**Results for crystals of space group P-43m that contain antimony: density and lattice parameter a**

The values of density and lattice parameter a shown here for 13 crystals of space group P-43m that contain antimony were obtained from calculations with r2SCAN, run in the unnamed plane-wave code. The mean atomic mass in the table comes from the formula of each crystal rather than from the calculations.

| crystal | mean atomic mass (u) | density (g/cm³) | a (Å) |
|---|---|---|---|
| Y4Sb2Se3 | 92.90 | 4.2 | 6.90 |
| La4Pt4BiSb3 | 159.19 | 9.8 | 6.86 |
| Li8Ag4Bi3Sb | 77.23 | 6.7 | 6.75 |
| AlIn3Sb4 | 107.31 | 5.3 | 6.46 |
| GaIn3Sb4 | 112.65 | 5.6 | 6.45 |
| Al4Sb3As | 68.52 | 4.1 | 6.05 |
| Zn3Sb2P4 | 62.62 | 4.4 | 5.97 |
| V4Fe4Bi3Sb | 97.99 | 9.7 | 5.86 |
| Al4SbAs3 | 56.81 | 3.9 | 5.80 |
| V4Fe4BiSb3 | 83.45 | 8.6 | 5.79 |
| Ga4SbP3 | 61.70 | 4.6 | 5.62 |
| B4Sb3P | 54.94 | 5.6 | 5.07 |
| B4SbP3 | 32.24 | 4.1 | 4.72 |

In lattice parameter a, the table spans from B4SbP3, at 4.72 Å, up to Y4Sb2Se3, at 6.90 Å. In most pairs of crystals, the one with the higher mean atomic mass also has the larger lattice parameter a.

A departure from this pattern is seen for GaIn3Sb4 and Y4Sb2Se3. Their mean atomic masses are 112.65 u and 92.90 u, so GaIn3Sb4 has the higher mean atomic mass, but the lattice parameters a are 6.45 Å and 6.90 Å, so the lattice parameter a of GaIn3Sb4 is smaller. Likewise, V4Fe4Bi3Sb has the higher mean atomic mass when set against Li8Ag4Bi3Sb, at 97.99 u versus 77.23 u, while its lattice parameter a, at 5.86 Å, is smaller than the 6.75 Å of Li8Ag4Bi3Sb. These results do not tell us whether all of the crystals can be made. Some of them exist only on paper.